This section collects the elastic constant C44, Poisson's ratio, Young's modulus and formation energy of 10 crystals of three elements. Every value was obtained from PW91 calculations carried out in VASP.

```
crystal                C44 (GPa)  Poisson's ratio  Young's modulus (GPa)  formation energy (eV/atom)
Na3AuO (Pm-3m)                19             0.24                     50                      -0.889
HfPtGe (half-Heusler)         76             0.32                    159                      -0.984
HfSiC2 (P-4m2)                27             0.38                    123                      -0.038
ZrHf3N4 (Pm-3m)              121             0.25                    394                      -1.797
Si7Ge8Sn (P-4m2)              61             0.21                    123                       0.059
ScInSe3 (P6_3/mmc)            21             0.39                     38                      -0.980
Mg2AsH (P4/mmm)               24             0.23                     96                      -0.410
TiNiGe (half-Heusler)         91             0.26                    206                      -0.696
Li3AuO (Pm-3m)                42             0.24                     81                      -1.265
SiSn2Pb (P-4m2)               25             0.29                     49                       0.219
```

The two ends of the range in Young's modulus are marked by ZrHf3N4, with 394 GPa, and by ScInSe3, with 38 GPa. Sorting the crystals by elastic constant C44 reveals a general tendency for the Young's modulus to be higher where the elastic constant C44 is higher. Comparing ScInSe3 with Na3AuO shows a departure from the tendency: ScInSe3 has the higher elastic constant C44 (21 GPa versus 19 GPa) but the lower Young's modulus (38 GPa versus 50 GPa). Averaged over the 3 crystals that contain hafnium, the Young's modulus is 225 GPa, compared with 92 GPa for the others.